Calculations with r2SCAN in GPAW 26.7.0 give the density of states near the Fermi level and substitution energy for each of the 20 hafnium-doped crystals in the table.

```json
[
  {"crystal": "YB6", "crystal structure": "Pm-3m", "defect": "Hf-doped, cell of 56 atoms", "DOS within 0.4 eV of the Fermi level (states/eV per atom)": 0.119, "substitution energy (eV)": 3.8},
  {"crystal": "CaPd2Ge2", "crystal structure": "I4/mmm", "defect": "Hf-doped, cell of 25 atoms", "DOS within 0.4 eV of the Fermi level (states/eV per atom)": 0.491, "substitution energy (eV)": 1.5},
  {"crystal": "YSi2", "crystal structure": "P6/mmm", "defect": "Hf-doped, cell of 36 atoms", "DOS within 0.4 eV of the Fermi level (states/eV per atom)": 0.490, "substitution energy (eV)": 1.5},
  {"crystal": "Ta2NbIr", "crystal structure": "Heusler", "defect": "Hf-doped, cell of 32 atoms", "DOS within 0.4 eV of the Fermi level (states/eV per atom)": 0.476, "substitution energy (eV)": 1.0},
  {"crystal": "TiCrB4", "crystal structure": "P6/mmm", "defect": "Hf-doped, cell of 24 atoms", "DOS within 0.4 eV of the Fermi level (states/eV per atom)": 0.309, "substitution energy (eV)": 0.5},
  {"crystal": "ZrAl3", "crystal structure": "I4/mmm", "defect": "Hf-doped, cell of 32 atoms", "DOS within 0.4 eV of the Fermi level (states/eV per atom)": 0.244, "substitution energy (eV)": 0.4},
  {"crystal": "TiWC", "crystal structure": "P3m1", "defect": "Hf-doped, cell of 27 atoms", "DOS within 0.4 eV of the Fermi level (states/eV per atom)": 0.340, "substitution energy (eV)": 0.3},
  {"crystal": "TiC", "crystal structure": "rock salt", "defect": "Hf-doped, cell of 32 atoms", "DOS within 0.4 eV of the Fermi level (states/eV per atom)": 0.134, "substitution energy (eV)": 0.2},
  {"crystal": "Zr2InN", "crystal structure": "P6_3/mmc", "defect": "Hf-doped, cell of 32 atoms", "DOS within 0.4 eV of the Fermi level (states/eV per atom)": 0.390, "substitution energy (eV)": 0.2},
  {"crystal": "TiAl3", "crystal structure": "I4/mmm", "defect": "Hf-doped, cell of 36 atoms", "DOS within 0.4 eV of the Fermi level (states/eV per atom)": 0.399, "substitution energy (eV)": 0.1},
  {"crystal": "TiTaC2", "crystal structure": "P4/mmm", "defect": "Hf-doped, cell of 32 atoms", "DOS within 0.4 eV of the Fermi level (states/eV per atom)": 0.278, "substitution energy (eV)": 0.1},
  {"crystal": "Nb3Al", "crystal structure": "Pm-3n", "defect": "Hf-doped, cell of 32 atoms", "DOS within 0.4 eV of the Fermi level (states/eV per atom)": 1.141, "substitution energy (eV)": 0.1},
  {"crystal": "TiAlCu2", "crystal structure": "Heusler", "defect": "Hf-doped, cell of 32 atoms", "DOS within 0.4 eV of the Fermi level (states/eV per atom)": 0.405, "substitution energy (eV)": 0.0},
  {"crystal": "Zr2CN", "crystal structure": "R-3m", "defect": "Hf-doped, cell of 28 atoms", "DOS within 0.4 eV of the Fermi level (states/eV per atom)": 0.235, "substitution energy (eV)": 0.0},
  {"crystal": "Ta2Si", "crystal structure": "I4/mcm", "defect": "Hf-doped, cell of 24 atoms", "DOS within 0.4 eV of the Fermi level (states/eV per atom)": 0.537, "substitution energy (eV)": -0.2},
  {"crystal": "MgZn2", "crystal structure": "cubic Laves", "defect": "Hf-doped, cell of 24 atoms", "DOS within 0.4 eV of the Fermi level (states/eV per atom)": 0.287, "substitution energy (eV)": -0.3},
  {"crystal": "Ta3SiGe5", "crystal structure": "C2", "defect": "Hf-doped, cell of 27 atoms", "DOS within 0.4 eV of the Fermi level (states/eV per atom)": 0.287, "substitution energy (eV)": -0.6},
  {"crystal": "TaSiAs", "crystal structure": "P4/nmm", "defect": "Hf-doped, cell of 24 atoms", "DOS within 0.4 eV of the Fermi level (states/eV per atom)": 0.234, "substitution energy (eV)": -0.7},
  {"crystal": "NbC", "crystal structure": "rock salt", "defect": "Hf-doped, cell of 32 atoms", "DOS within 0.4 eV of the Fermi level (states/eV per atom)": 0.349, "substitution energy (eV)": -0.8},
  {"crystal": "TaNbMo2P4", "crystal structure": "Amm2", "defect": "Hf-doped, cell of 24 atoms", "DOS within 0.4 eV of the Fermi level (states/eV per atom)": 0.341, "substitution energy (eV)": -1.3}
]
```

The highest density of states near the Fermi level belongs to Hf-doped Nb3Al, at 1.141 states/eV per atom. The lowest density of states near the Fermi level belongs to Hf-doped YB6, at 0.119 states/eV per atom. No clear connection between the substitution energy and the density of states near the Fermi level can be read from this table. Averaged over the 4 crystals that contain niobium, the density of states near the Fermi level comes to 0.577 states/eV per atom, compared with 0.324 states/eV per atom for the rest. Each defect is neutral, and its energy is counted for atoms exchanged with the pure elements.